For 10 crystals of space group P3m1 we calculated the band gaps with WC in Elk, and the table collects those values. Just so it's clear, the relaxation of the structures was done earlier, with r2SCAN. The mean atomic mass isn't something we calculated. It follows directly from the formula.

| crystal | band gap (eV) | mean atomic mass (u) |
|---|---|---|
| GaB2As2P | 0.562 | 45.36 |
| AlInAsP | 1.087 | 61.92 |
| Zn3Se2S | 1.229 | 64.36 |
| Al3Sb2As | 0.368 | 66.56 |
| MgPbS2 | 1.125 | 73.91 |
| Zr2Cu3Ag | 0.000 | 80.16 |
| Cd5HgSe3S3 | 0.234 | 91.31 |
| AlInBiP | 0.000 | 95.44 |
| Pb2SeS | 0.288 | 131.36 |
| CuAuSnBi | 0.000 | 147.05 |

Now compare mean atomic mass with band gap: crystals with a higher mean atomic mass mostly have a smaller band gap. Against the trend, Pb2SeS has a higher mean atomic mass than Zr2Cu3Ag, 131.36 u against 80.16 u, and a band gap that is larger, 0.288 eV against 0.000 eV. Measured band gaps are usually larger than those calculated with WC. So a word of caution: whether every crystal here can be made is not something these calculations show, and a few are known only on paper.